Calculated maximum zone-centre phonon frequency without LO shift, longitudinal speed of sound and elastic constant C11 of crystals that contain cobalt

Calculations with MACE-MPA-0 in MACE gave the maximum zone-centre phonon frequency without LO shift, longitudinal speed of sound and elastic constant C11 of 15 crystals that contain cobalt, which the table reports. Not all of these crystals are necessarily possible to make. Calculations of this type cannot decide that, and some exist only on paper.

| crystal | max. phonon at Γ, no LO shift (cm⁻¹) | longitudinal speed of sound (km/s) | C11 (GPa) |
|---|---|---|---|
| Fe2Co6NiSi3 (I4/mmm) | 320.65 | 6.550 | 387 |
| TaCo6W (Fm-3m) | 255.52 | 5.709 | 366 |
| Hf4CoIr3Sb4 (P-43m) | 223.89 | 4.539 | 265 |
| TiTa2Co8W (P3m1) | 336.38 | 5.128 | 328 |
| Mg2Co (P6_222) | 282.27 | 5.285 | 106 |
| TiCrCo4 (F-43m) | 368.97 | 6.116 | 265 |
| Fe2CoNi2 (I4mm) | 240.85 | 5.466 | 289 |
| Co2NiRuSi8 (P4/mmm) | 365.91 | 6.807 | 244 |
| TaCoNi3Ge (P3m1) | 286.47 | 5.205 | 337 |
| CoMoP2 (P-3m1) | 359.85 | 7.226 | 313 |
| Al2CoRu (P4mm) | 353.90 | 6.965 | 319 |
| TaNb2AlCo8 (R3m) | 334.75 | 5.732 | 325 |
| Co2Ni9Pt (P4/mmm) | 257.10 | 5.928 | 313 |
| FeCo2S4 (spinel) | 369.74 | 6.891 | 258 |
| Ta3Co2Cu (P4/mmm) | 206.92 | 4.258 | 256 |

Crystals with a higher maximum zone-centre phonon frequency without LO shift tend to have a higher longitudinal speed of sound. TiTa2Co8W and Co2Ni9Pt depart from this tendency. The maximum zone-centre phonon frequency without LO shift of TiTa2Co8W is higher (336.38 cm⁻¹ against 257.10 cm⁻¹), but its longitudinal speed of sound is lower (5.128 km/s against 5.928 km/s). Likewise, TiCrCo4 has a higher maximum zone-centre phonon frequency without LO shift than Al2CoRu (368.97 cm⁻¹ against 353.90 cm⁻¹) and still shows a lower longitudinal speed of sound (6.116 km/s against 6.965 km/s).